# Films that contain palladium and their mean nearest-neighbour distance and surface energy

The following table gives calculated values for the mean nearest-neighbour distance and surface energy of 18 films that contain palladium. All values come from MACE-MPA-0 calculations performed in MACE.

| crystal | crystal structure | film | mean nearest-neighbour distance (Å) | surface energy (J/m²) |
|---|---|---|---|---|
| Cs2PdC2(11-20) | P-3m1 | 11.5 Å | 2.1610 | 0.245 |
| NiPdSi2(001) | P2_1/m | 5.9 Å | 2.3140 | 1.491 |
| Ni5Pd(100) | C2/m | 3.8 Å | 2.4203 | 2.195 |
| PdPtSiGe(100) | Pmn2_1 | 3.6 Å | 2.4236 | 0.874 |
| CoNi2Pd(010) | C2/m | 6.5 Å | 2.4363 | 2.034 |
| MnCo2Pd(110) | P4mm | 7.8 Å | 2.4449 | 1.819 |
| PdSi(100) | Pnma | 13.9 Å | 2.4526 | 1.488 |
| Ni2Pd(101) | I4/mmm | 12.9 Å | 2.4816 | 2.027 |
| PdPtGe2(100) | Pmn2_1 | 3.7 Å | 2.5166 | 0.770 |
| Ga3Pd7(010) | C2/m | 6.2 Å | 2.5470 | 1.385 |
| Pd3Ir(010) | P2_1/m | 3.9 Å | 2.5858 | 1.689 |
| YPd2Ge2(100) | I4/mmm | 6.3 Å | 2.6071 | 1.162 |
| SrPdAs(11-20) | P6_3/mmc | 4.2 Å | 2.6075 | 0.887 |
| CaPd2As2(100) | I4/mmm | 8.6 Å | 2.6161 | 0.718 |
| PdIr(110) | P4/mmm | 9.7 Å | 2.6519 | 2.110 |
| Pd2Pt(001) | I4/mmm | 11.9 Å | 2.7792 | 1.678 |
| AuPd(110) | CsCl type | 9.1 Å | 2.8003 | 1.079 |
| InPd(110) | CsCl type | 13.8 Å | 2.8086 | 0.661 |

At the upper end of the range of mean nearest-neighbour distances stands InPd(110) with 2.8086 Å, and at the lower end Cs2PdC2(11-20) with 2.1610 Å. The surface energy and the mean nearest-neighbour distance show no evident connection across these crystals.